## The outward shift of the neighbours and maximum shift of a host atom of oxygen vacancies in crystals that contain oxygen, calculated

For 18 oxygen vacancies in crystals that contain oxygen, the table shows outward shift of the neighbours and maximum shift of a host atom. These are results of PET-OMAD-S calculations run in UPET 0.3.1.

```
crystal,crystal structure,defect,mean outward shift of neighbours (Å),max. shift of a host atom (Å)
ZnCdW2O8,P2,"O vacancy (site 2 of 4), cell of 23 atoms",-0.271,1.1
HfO2,Pca2_1,"O vacancy (4-fold site), cell of 23 atoms",-0.011,0.1
BaMo2Se2O11,Cmc2_1,"O vacancy (site 2 of 6), cell of 31 atoms",0.305,0.4
TaWO4,P-42_1m,"O vacancy (next to 2 Ta and 1 W), cell of 23 atoms",-0.148,0.3
SnO2,P4_2/mnm,"O vacancy, cell of 23 atoms",-0.074,0.1
CaSiO3,P-1,"O vacancy (site 4 of 9), cell of 29 atoms",-0.172,0.2
Ta2O5,Cmmm,"O vacancy (site 2 of 3), cell of 27 atoms",0.013,0.1
HfTiPb2O6,P4mm,"O vacancy (next to 1 Hf), cell of 29 atoms",0.236,0.5
AlHO2,–,"O vacancy (4-fold site), sheet, cell of 31 atoms",-0.069,0.1
ZrO2,P4_2/nmc,"O vacancy, cell of 23 atoms",-0.046,0.1
CuO,P4_2/mmc,"O vacancy, cell of 31 atoms",-0.137,0.1
IrO2,P4_2/mnm,"O vacancy, cell of 23 atoms",-0.115,0.2
WO3,P2_1/c,"O vacancy (site 6 of 6), cell of 31 atoms",0.202,0.4
LiInO,P4/mmm,"O vacancy, cell of 23 atoms",0.167,0.2
Re2MoO9,Cmmm,"O vacancy (site 3 of 4), cell of 23 atoms",0.092,0.1
Y2Ti2O7,Fd-3m,"O vacancy (next to 4 Y), cell of 43 atoms",0.001,0.1
SiO2,C222_1,"O vacancy (site 3 of 3), cell of 35 atoms",-0.310,0.7
ZrHfO4,P2_1/m,"O vacancy (site 3 of 4), cell of 23 atoms",-0.046,0.1
```

Knowing the maximum shift of a host atom of a crystal in this table says little about its outward shift of the neighbours. The O vacancy in BaMo2Se2O11 has the largest outward shift of the neighbours in the table, at 0.305 Å, and the O vacancy in SiO2 the smallest, at −0.310 Å.